### Results for films that contain nickel: work function and maximum atomic spin moment

I ran LDA calculations in SIESTA 5.4.2 for 13 films that contain nickel, and the table gives the resulting work function and maximum atomic spin moment. The crystal structures had been relaxed with PBE before these calculations.

```
crystal,crystal structure,film,work function (eV),max. spin moment of an atom (μB)
Ni2Au(100),C2/m,6.5 Å,5.32,0.7
Ni5Pt(110),Pmmm,8.4 Å,5.46,0.7
NiPt(110),P4/mmm,15.4 Å,5.35,0.7
Ni2AgAu(010),C2/m,4.2 Å,4.86,0.7
Ni2Pd(101),I4/mmm,10.3 Å,4.75,0.8
CoNi3B2(110),Fmm2,7.3 Å,4.88,0.9
MgNiO2(11-20),R-3m,4.5 Å,4.18,1.2
CoNiB(010),Ima2,9.9 Å,4.21,1.2
Mg7Ni2O9(110),–,"14 Å, Ni at the surface",5.59,1.5
FeNi(110),P4/nmm,3.5 Å,4.59,2.9
FeNiPt(11-20),P3m1,5.3 Å,4.70,3.1
Fe3Ni2(0001),R-3m,12.3 Å,3.69,3.1
MnNiO2(110),P4/mmm,6.5 Å,4.01,4.3
```

A mean maximum atomic spin moment of 3.0 μB is found for the 3 crystals that contain iron, compared with 1.3 μB for the remainder. The maximum atomic spin moment and the work function broadly move in opposite directions. Crystals with a larger maximum atomic spin moment mostly have a smaller work function. One departure from the trend: Mg7Ni2O9(110) has a larger maximum atomic spin moment than Ni2AgAu(010) (1.5 μB versus 0.7 μB), while its work function is larger (5.59 eV versus 4.86 eV). The same departure from the tendency appears for FeNiPt(11-20) and MgNiO2(11-20). Although FeNiPt(11-20) has the larger maximum atomic spin moment of the two (3.1 μB versus 1.2 μB), its work function is larger: 4.70 eV against 4.18 eV.